**Crystals that contain vanadium: mean nearest-neighbour distance and density**

For 12 crystals that contain vanadium, the mean nearest-neighbour distance and density given below were calculated with PET-OMat-S, using UPET. The mean atomic mass is not a result of the calculations. It follows from the chemical formula. The calculations do not indicate which of these crystals can actually be made, and certain of them have been described only in theory.

```
crystal	mean nearest-neighbour distance (Å)	density (g/cm³)	mean atomic mass (u)
ScV2N2Cl (P-6m2)	2.0880	4.62	35.05
SrCaVO4 (I4mm)	2.0669	4.35	34.66
VBi2AsO8 (I-4)	1.8629	7.09	55.98
VGa3 (Pm-3n)	2.6020	6.69	65.03
V2Ga3As3 (R32)	2.6150	6.57	66.98
VN (P6_3/mmc)	2.0609	6.24	32.47
TiVSi2 (Pmm2)	2.5786	4.57	38.74
TmVO4 (I4_1/amd)	1.8284	5.90	47.31
TaNbVCN2 (Amm2)	2.0851	9.20	60.80
NbVN2 (Cmc2_1)	2.1369	7.18	42.97
V6PN2 (P312)	2.0441	5.66	40.52
VAlCo2 (Heusler)	2.4909	6.83	48.95
```

Crystals with a higher density generally have a higher mean atomic mass as well. Although NbVN2 has a higher density than V2Ga3As3 (7.18 g/cm³ and 6.57 g/cm³), its mean atomic mass of 42.97 u is lower than the 66.98 u of V2Ga3As3.

Although its atoms are heavier, V2Ga3As3 is the less dense of the two because they occupy more space, with a volume per atom of 16.934 Å³ against 9.937 Å³ for NbVN2. The tendency is also not followed by VN relative to TiVSi2: with a higher density (6.24 g/cm³ as opposed to 4.57 g/cm³), VN has a lower mean atomic mass (32.47 u as opposed to 38.74 u). For TiVSi2, the heavier atoms are more than offset by a larger volume per atom, 14.069 Å³ compared with 8.648 Å³ for VN, and TiVSi2 is consequently less dense than VN. The density ranges from 4.35 g/cm³ for SrCaVO4 to 9.20 g/cm³ for TaNbVCN2.